For 8 crystals that contain gallium, the elastic constant C44 and elastic constant C33 below were calculated with PET-OMat-S in UPET. The column for mean atomic mass is derived from the formula alone.

| crystal | structure | mean atomic mass (u) | C44 (GPa) | C33 (GPa) |
|---|---|---|---|---|
| Ga2In3 | I4/mmm | 96.78 | 8.52 | 46 |
| Ga6CuRu | P-6m2 | 72.87 | 5.54 | 126 |
| HfZnGa2N4 | I-42m | 54.92 | 81.71 | 231 |
| Mn2GaCoN | P4/mmm | 50.51 | 70.66 | 291 |
| MgCr4Ga | P4/nmm | 50.34 | 54.21 | 159 |
| MnGa2SnO6 | P-6m2 | 40.91 | 49.07 | 191 |
| MnGa2GeO6 | P-6m2 | 36.30 | 45.99 | 120 |
| MnGa2SiO6 | P-6m2 | 31.85 | 39.57 | 120 |

Elastic constant C33 and elastic constant C44 mostly rise together here. Ga6CuRu runs against this: its elastic constant C33 is higher than that of MnGa2GeO6 (126 GPa against 120 GPa), but its elastic constant C44 is lower (5.54 GPa against 45.99 GPa).